# Comparing shear modulus and elastic constant C44 across crystals that contain nitrogen

Each row of the table is one of 14 crystals that contain nitrogen. The columns hold shear modulus and elastic constant C44, and these were computed in VASP 6.6.1 with PBE.

```
crystal    structure  shear modulus (GPa)  C44 (GPa)
HfMoN2         P-6m2                181.5        175
Zr5CN4        I4/mmm                156.3        131
ZrVN2          P-6m2                131.0        105
Ti3GaN4        Pm-3m                122.9        112
Al2GaN3         P3m1                113.7         98
Y2AlN3         P-3m1                 82.6         98
Nb3AlN4        Pm-3m                 73.5         28
GaInN2         P-4m2                 71.6        101
Zr2SN2      P6_3/mmc                 71.2         76
Sc2AlInN4       P3m1                 55.7         57
YAlN2          P-6m2                 50.4        115
Sc3GaN4        P-43m                 46.6         69
Al2AsN          P3m1                 43.1         44
Al5As2PN2        R3m                 26.8         39
```

The shear modulus is highest for HfMoN2 (181.5 GPa) and lowest for Al5As2PN2 (26.8 GPa). Compare the columns for shear modulus and elastic constant C44. Where the shear modulus is higher, the elastic constant C44 is mostly higher too. Not every pair fits. Compare Al2GaN3 (shear modulus 113.7 GPa, elastic constant C44 98 GPa) with YAlN2 (shear modulus 50.4 GPa, elastic constant C44 115 GPa). The shear modulus is higher for Al2GaN3, and yet the elastic constant C44 is lower. For the shear modulus, a mean of 63.7 GPa holds for the 7 crystals that contain aluminium, and a mean of 111.6 GPa for the others.